Comparing mean nearest-neighbour distance, density and formation energy among crystals that contain platinum

Here we look at 17 crystals that contain platinum. Their mean nearest-neighbour distance, density and formation energy, as listed below, are results of calculations with PET-OMat-S, performed in UPET 0.3.1. We should point out that the mean atomic mass is simply obtained from the formula and was not calculated.

```
crystal        structure  mean atomic mass (u)  mean nearest-neighbour distance (Å)  density (g/cm³)  formation energy (eV/atom)
Al3Pt2          P6_3/mmc                 94.22                                 2.53              9.0                       -0.85
Al2CoPt             P2_1                 76.99                                 2.45              9.4                       -0.73
YPt5              P6/mmm                177.38                                 2.75             16.0                       -0.70
NiPt7Si8              Pm                103.06                                 2.40             11.5                       -0.64
PtSi           NiAs type                111.58                                 2.53             11.5                       -0.59
Ni2PtRuSi2Ge2         P1                 76.87                                 2.38              9.0                       -0.44
Zn3Pt2          P6_3/mmc                117.26                                 2.58             11.0                       -0.31
PtTe           NiAs type                161.34                                 2.83             12.0                       -0.22
NiPt2IrSi2          R-3m                116.21                                 2.42             12.6                       -0.15
Fe2Ni2CuPt3         Pmmm                109.73                                 2.63             13.8                       -0.15
Fe3CoNi5Pt3         Pmmm                 92.10                                 2.53             12.7                       -0.14
Mn2FeNi12Pt         Pmmm                 66.57                                 2.50              9.7                       -0.10
MnFe2Ni12Pt         R-3m                 66.63                                 2.51              9.7                       -0.08
MnCo3Pt2          P4/mmm                103.65                                 2.54             13.5                       -0.04
Mn2NiPtSb2         P-62m                101.19                                 2.62              9.6                       -0.03
AgAu3Pt               P1                178.77                                 2.86             17.1                       -0.02
Fe2Co5Pt3           P3m1                 99.16                                 2.52             12.9                        0.07
```

Among these crystals, the mean nearest-neighbour distance is largest for AgAu3Pt and smallest for Ni2PtRuSi2Ge2, with values of 2.86 Å and 2.38 Å respectively. Broadly speaking, the mean atomic mass increases with the mean nearest-neighbour distance in this set, so that a larger mean nearest-neighbour distance generally means a higher mean atomic mass. The tendency does not hold for every pair. Compare Al3Pt2 and NiPt2IrSi2: Al3Pt2 has the larger mean nearest-neighbour distance (2.53 Å against 2.42 Å), while its mean atomic mass is lower (94.22 u against 116.21 u).